This table gives the band gap, density of states near the Fermi level and surface energy of 8 films with (110) faces that contain oxygen. Every value was computed with r2SCAN using the unnamed code.

```
crystal        crystal structure    film  band gap (eV)  DOS within 0.2 eV of the Fermi level (states/eV per atom)  surface energy (J/m²)
PaSO(110)           half-Heusler   4.2 Å            0.0                                                      1.704                 -0.129
Ti4CO(110)                I4_1md   9.9 Å            0.0                                                      0.950                  2.854
IrO2(110)                   Pa-3   8.6 Å            0.0                                                      0.648                  2.304
RuO2(110)                   Pa-3   5.1 Å            0.0                                                      0.560                  1.954
NbO(110)                   Pm-3m  13.8 Å            0.0                                                      0.499                  2.399
ZrTi2N2O(110)               I4mm   6.6 Å            0.0                                                      0.435                  1.316
WO2(110)                P4_2/mnm   7.0 Å            0.0                                                      0.383                  1.678
VO2(110)                  rutile   6.4 Å            0.0                                                      0.158                  0.296
```

Sorted by density of states near the Fermi level, the crystals fall in no recognizable order of surface energy. Ti4CO(110) has the highest surface energy in the table, at 2.854 J/m², and PaSO(110) the lowest, at -0.129 J/m².